**Crystals of space group Cc: maximum zone-centre phonon frequency without LO shift, lattice parameter c and minimum direct gap**

Here we look at 6 crystals of space group Cc. For each one, LDA calculations in the unnamed code gave the maximum zone-centre phonon frequency without LO shift, lattice parameter c and minimum direct gap shown in the table.

```
crystal  max. phonon at Γ, no LO shift (cm⁻¹)   c (Å)  minimum direct gap (eV)
Ga2BP3                                  690.4  6.1543                      1.4
AlGa2P3                                 443.8  6.6218                      1.8
Ga2InP3                                 383.2  6.7611                      1.3
BaSeS                                   327.6  9.0275                      1.0
CaSeS                                   322.5  7.9484                      0.7
SrSeS                                   320.6  8.4215                      0.8
```

Compare the minimum direct gap and maximum zone-centre phonon frequency without LO shift columns: a larger minimum direct gap tends to go with a higher maximum zone-centre phonon frequency without LO shift. One pair that goes against it is AlGa2P3 (minimum direct gap 1.8 eV, maximum zone-centre phonon frequency without LO shift 443.8 cm⁻¹) and Ga2BP3 (minimum direct gap 1.4 eV, maximum zone-centre phonon frequency without LO shift 690.4 cm⁻¹). AlGa2P3 has the larger minimum direct gap, yet its maximum zone-centre phonon frequency without LO shift is lower. The 3 crystals that contain sulfur have a mean minimum direct gap of 0.8 eV, the others one of 1.5 eV.